**The band gaps of crystals that contain hafnium compared**

Consider the 13 crystals that contain hafnium in the table below, whose band gaps have been obtained from HSEsol calculations run in the unnamed code. The calculations were done on structures relaxed beforehand with a separate method, PBE. The mean atomic mass is simply obtained from the formula of each crystal, not from the calculations.

| crystal | structure | band gap (eV) | mean atomic mass (u) |
|---|---|---|---|
| HfRuPb2O6 | P4/mmm | 0.000 | 79.0 |
| Hf3SnO8 | P4/mmm | 2.890 | 65.2 |
| HfSnO4 | P-3m1 | 3.713 | 60.2 |
| Ba2HfTiO6 | Pmm2 | 3.905 | 59.7 |
| Zr3HfS8 | I-42m | 1.692 | 59.1 |
| Zr2HfGeS8 | Pmm2 | 0.818 | 57.5 |
| Sr2HfSnO6 | P4/mmm | 3.912 | 56.8 |
| Zr2HfO6 | P-3m1 | 4.946 | 50.8 |
| HfTiO4 | P2/c | 4.374 | 48.4 |
| Sr3HfTi2O9 | P4/mmm | 3.161 | 45.4 |
| HfSiO4 | P-3m1 | 5.393 | 45.1 |
| Zr2HfSiO8 | Cmm2 | 4.055 | 43.1 |
| Zr2HfTiSi4O16 | C2 | 3.976 | 32.4 |

The band gap is largest for HfSiO4, at 5.393 eV, and smallest for HfRuPb2O6, at 0.000 eV. There is a general tendency for the band gap to be smaller in crystals whose mean atomic mass is higher, even if not every pair follows it. A case that runs against it is HfSnO4, whose mean atomic mass of 60.2 u exceeds the 57.5 u of Zr2HfGeS8, while its band gap of 3.713 eV is larger than the value for Zr2HfGeS8, 0.818 eV. Likewise, Sr2HfSnO6 has a higher mean atomic mass than Sr3HfTi2O9 (56.8 u versus 45.4 u), but its band gap is larger, with 3.912 eV for Sr2HfSnO6 compared with 3.161 eV for Sr3HfTi2O9. The crystals Sr3HfTi2O9 and HfSiO4 have nearly the same mean atomic mass, 45.4 u and 45.1 u, yet their band gap differs clearly: 3.161 eV against 5.393 eV. Among the crystals, 3 contain silicon. Their mean band gap is 4.475 eV, against 2.941 eV for the others.